Crystals that contain iodine: computed minimum direct gap, mean nearest-neighbour distance and maximum zone-centre phonon frequency without LO shift

Below are the minimum direct gap, mean nearest-neighbour distance and maximum zone-centre phonon frequency without LO shift of 11 crystals that contain iodine. These were computed, not measured. We used GFN1-xTB as run in tblite.

| crystal | structure | minimum direct gap (eV) | mean nearest-neighbour distance (Å) | max. phonon at Γ, no LO shift (cm⁻¹) |
|---|---|---|---|---|
| LiAg3I4 | C2/m | 1.948 | 3.00 | 247.7 |
| Cu2IBr | Pmc2_1 | 2.411 | 2.58 | 191.0 |
| CuI | wurtzite | 2.697 | 2.68 | 177.5 |
| CuAgHgI4 | P222 | 2.944 | 2.73 | 176.7 |
| Ag5I4F | I4/mmm | 1.653 | 2.75 | 168.9 |
| NaAg4I5 | C2/m | 2.142 | 3.02 | 168.7 |
| Ag2ICl | R-3m | 1.503 | 2.90 | 162.5 |
| Ag3IBr2 | P-3m1 | 1.893 | 2.97 | 136.3 |
| Ag2IBr | P4/nmm | 2.643 | 2.91 | 133.6 |
| CuAg3I4 | R-3m | 1.625 | 3.00 | 130.1 |
| AgI | rock salt | 3.276 | 3.07 | 52.0 |

The minimum direct gap ranged from 1.503 eV for Ag2ICl to 3.276 eV for AgI. Mean nearest-neighbour distance and minimum direct gap showed no clear relation in this table. By mean nearest-neighbour distance, Ag2ICl and Ag2IBr were almost twins, with 2.90 Å and 2.91 Å. By minimum direct gap they were not, with 1.503 eV and 2.643 eV.